Table: maximum gap near the Fermi level and distance to the site's neighbours of point defects in crystals that contain selenium

Each row of the table is one of 19 point defects in crystals that contain selenium. The columns hold maximum gap near the Fermi level and distance to the site's neighbours, and these were computed in VASP with PBE.

| crystal | crystal structure | defect | max. gap near the Fermi level (eV) | mean distance to neighbours (Å) |
|---|---|---|---|---|
| ZnBeSe2 | P3m1 | N-doped, cell of 36 atoms | 1.892 | 1.7775 |
| YHSe | P-6m2 | Hf-doped, +0.5% biaxial strain in the (0001) plane, cell of 24 atoms | 1.266 | 2.0179 |
| Zn3SeS2 | Cm | P-doped, cell of 36 atoms | 1.456 | 2.3239 |
| LaCuSeO | P4/nmm | S-doped, cell of 32 atoms | 1.553 | 2.3913 |
| Zn2SeS | P-4m2 | 12.5% Al, +0.5% biaxial strain in the (001) plane | 1.351 | 2.4055 |
| TiGeSn2Se8 | P-4 | Ga-doped, cell of 24 atoms | 0.907 | 2.4466 |
| Zn4Te2SeS | Amm2 | 12.5% Cu | 0.503 | 2.4954 |
| MgCdSe2 | P3m1 | 5.56% P | 1.249 | 2.5151 |
| Ag3SbSe3 | R3c | Ge-doped, cell of 28 atoms | 0.552 | 2.5566 |
| Li4PbSe2I2 | P4/mmm | S-doped, cell of 36 atoms | 0.811 | 2.5905 |
| GaInSe2 | – | Cd-doped, sheet, cell of 36 atoms | 0.939 | 2.6541 |
| Mg2Zn2TeSe3 | Fmm2 | 25% Ga | 0.897 | 2.6716 |
| AlAgSe2 | I-42d | Hg-doped, cell of 32 atoms | 0.891 | 2.6731 |
| KNbSe2 | P6_3/mmc | Br-doped, −2% biaxial strain in the (0001) plane, cell of 32 atoms | 0.516 | 2.7351 |
| SnPbSeS | R3m | 14.3% N | 0.265 | 2.8372 |
| Sb2As2Te5Se | Cm | P-doped, cell of 30 atoms | 0.362 | 2.9008 |
| Mg3PbTe2Se2 | R3m | Ga-doped, cell of 32 atoms | 0.234 | 2.9088 |
| CdSe | wurtzite | 5.56% I | 0.512 | 3.0679 |
| PbSe | rock salt | Cl-doped, cell of 32 atoms | 0.233 | 3.2074 |

Cl-doped PbSe has the largest distance to the site's neighbours in the table, 3.2074 Å. At the other end, N-doped ZnBeSe2 has the smallest distance to the site's neighbours, 1.7775 Å. For most crystals here, the distance to the site's neighbours and the maximum gap near the Fermi level change in opposite directions. A larger distance to the site's neighbours usually comes with a smaller maximum gap near the Fermi level. Mg2Zn2TeSe3 with 25% Ga and Zn4Te2SeS with 12.5% Cu go against this tendency. Mg2Zn2TeSe3 with 25% Ga has the larger distance to the site's neighbours of the two (2.6716 Å and 2.4954 Å), but its maximum gap near the Fermi level of 0.897 eV is larger than that of Zn4Te2SeS with 12.5% Cu, which is 0.503 eV. It helps to look at a subset. Among the crystals, 4 contain lead. Their mean distance to the site's neighbours is 2.8860 Å, against 2.5088 Å for the remaining ones. MgCdSe2 with 5.56% P has a distance to the site's neighbours of 2.5151 Å and Ge-doped Ag3SbSe3 one of 2.5566 Å, so the two are nearly equal in this respect. Their maximum gap near the Fermi level tells a different story: 1.249 eV for MgCdSe2 with 5.56% P, 0.552 eV for Ge-doped Ag3SbSe3.